Computed density of states near the Fermi level, maximum atomic spin moment and degree of spin polarisation near the Fermi level across crystals of space group R-3m

The table lists the density of states near the Fermi level, maximum atomic spin moment and degree of spin polarisation near the Fermi level of 11 crystals of space group R-3m, calculated with PBEsol in Quantum ESPRESSO.

\begin{tabular}{lrrr}
\hline
crystal & DOS within 0.2 eV of the Fermi level (states/eV per atom) & max. spin moment of an atom (μB) & degree of spin polarisation (\%) \\
\hline
AlCo4Ni2Pt & 1.36 & 1.498 & 71 \\
Co2PtRh & 1.20 & 1.955 & 49 \\
MnFe3 & 1.16 & 2.104 & 52 \\
Fe3Ni4Pt & 1.00 & 2.624 & 67 \\
Fe3Pt & 0.89 & 2.765 & 58 \\
Co3Ag2 & 0.85 & 1.830 & 66 \\
CoGe & 0.82 & 0.187 & 16 \\
Fe6GeAs & 0.74 & 2.607 & 4 \\
Fe2NF & 0.65 & 1.353 & 49 \\
CrWN2 & 0.54 & 2.248 & 33 \\
TiCrN2 & 0.31 & 1.909 & 37 \\
\hline
\end{tabular}

Across the table, the degree of spin polarisation near the Fermi level spans from 4 % for Fe6GeAs up to 71 % for AlCo4Ni2Pt. In most cases, the crystals with the higher density of states near the Fermi level also have the higher degree of spin polarisation near the Fermi level. Co2PtRh and Co3Ag2 run against this tendency. Co2PtRh has the higher density of states near the Fermi level of the two (1.20 states/eV per atom against 0.85 states/eV per atom), yet its degree of spin polarisation near the Fermi level is lower (49 % against 66 %). The mean degree of spin polarisation near the Fermi level is 61 % among the 4 crystals that contain platinum and 37 % among the others.